### Results for elemental crystals: density and volume per atom

The table below contains 13 elemental crystals, together with their density and volume per atom as calculated in VASP 6.6.1 with B3LYP.

\begin{tabular}{lrr}
\hline
crystal & density (g/cm³) & volume per atom (Å³) \\
\hline
Bi (bcc) & 10.77 & 32.2 \\
In (bcc) & 6.55 & 29.1 \\
Sb (bcc) & 7.21 & 28.0 \\
Au (Pm-3m) & 14.86 & 22.0 \\
As (Pm-3m) & 5.89 & 21.1 \\
Ga (Pm-3m) & 5.51 & 21.0 \\
Ga (Cmcm) & 5.68 & 20.4 \\
Li (bcc) & 0.57 & 20.2 \\
Au (hcp) & 16.90 & 19.4 \\
Nb (bcc) & 8.57 & 18.0 \\
Al (hcp) & 2.57 & 17.4 \\
Zn (bcc) & 6.64 & 16.4 \\
Pt (bcc) & 19.89 & 16.3 \\
\hline
\end{tabular}

- Knowing the volume per atom of a crystal in this table gives no clear indication of its density.
- The density is the mean atomic mass divided by the volume per atom. With the mass in u and the volume in Å³, multiplying by 1.6605 gives the density in g/cm³.
- The largest volume per atom in the table belongs to Bi, at 32.2 Å³, and the smallest to Pt, at 16.3 Å³.